Using Quantum ESPRESSO 7.5, the density and transverse speed of sound of the 16 crystals of two elements collected in this table were computed with PBE. Mean atomic masses were obtained from the formulas and are not outputs of the calculations.

```
crystal    structure  density (g/cm³)  transverse speed of sound (km/s)  mean atomic mass (u)
ZrZn3          Fm-3m             7.30                             1.982                    72
RuAs2           Pnnm             8.06                             3.623                    84
SiGe            P3m1             3.81                             3.814                    50
LiPd       CsCl type             7.04                             2.068                    57
PdPt3     Cu3Au type            18.56                             1.799                   173
SrHg       CsCl type             7.45                             1.429                   144
GaF3            R-3c             4.20                             3.187                    32
ZnO        rock salt             6.66                             3.047                    41
ZnS      zinc blende             3.99                             2.852                    49
Y2O3           P-3m1             5.45                             2.799                    45
VC         rock salt             5.82                             6.031                    31
PtSi        wurtzite             9.43                             1.018                   112
Cu3Pd     Cu3Au type             9.62                             2.263                    74
MoC        rock salt             8.63                             4.328                    54
PbTe       rock salt             7.87                             1.756                   167
LaH2        fluorite             5.17                             2.549                    47
```

With 6.031 km/s, VC shows the highest transverse speed of sound in the table, while the lowest transverse speed of sound, 1.018 km/s, belongs to PtSi. There is a general tendency for the transverse speed of sound to be lower where the mean atomic mass is higher. An exception is RuAs2: its mean atomic mass (84 u) is higher than that of LaH2 (47 u), yet its transverse speed of sound, 3.623 km/s, is higher than that of LaH2 (2.549 km/s). MoC and ZnO provide a further exception: with 54 u, the mean atomic mass of MoC is higher than the 41 u of ZnO, while the transverse speed of sound of MoC, at 4.328 km/s, is higher than that of ZnO (3.047 km/s).